Results for crystals that contain lithium: bulk modulus and elastic constant C33

For each of 7 crystals that contain lithium, the bulk modulus and elastic constant C33 were calculated with MACE-MPA-0 using MACE 0.3.16 and are given in the table below.

```
crystal       structure  bulk modulus (GPa)  C33 (GPa)
LiInTe2             R3m               22.51         32
Li2TaNbO6           R-3              141.32        250
Li2ScTaIr4         R-3m              178.79        309
Li2BiPO6             R3               60.55         69
Li2Ta2CdO7       I4/mmm              118.05        117
Li4TaV2BiO12         R3               95.07        179
Li2SnPbO4         P-6m2               74.91        179
```

Sorting by elastic constant C33 shows a tendency: a higher elastic constant C33 is usually paired with a higher bulk modulus. Compare Li2SnPbO4 and Li2Ta2CdO7. The elastic constant C33 is 179 GPa for Li2SnPbO4 and 117 GPa for Li2Ta2CdO7, and the bulk modulus is 74.91 GPa for Li2SnPbO4 and 118.05 GPa for Li2Ta2CdO7. The crystal with the higher elastic constant C33 thus has the lower bulk modulus, against the tendency. The elastic constant C33 ranges from 32 GPa for LiInTe2 to 309 GPa for Li2ScTaIr4. Mean elastic constant C33: 214 GPa for the 4 crystals that contain tantalum, 93 GPa for the rest.

The calculations do not address whether these crystals can all be made. Some have not been made.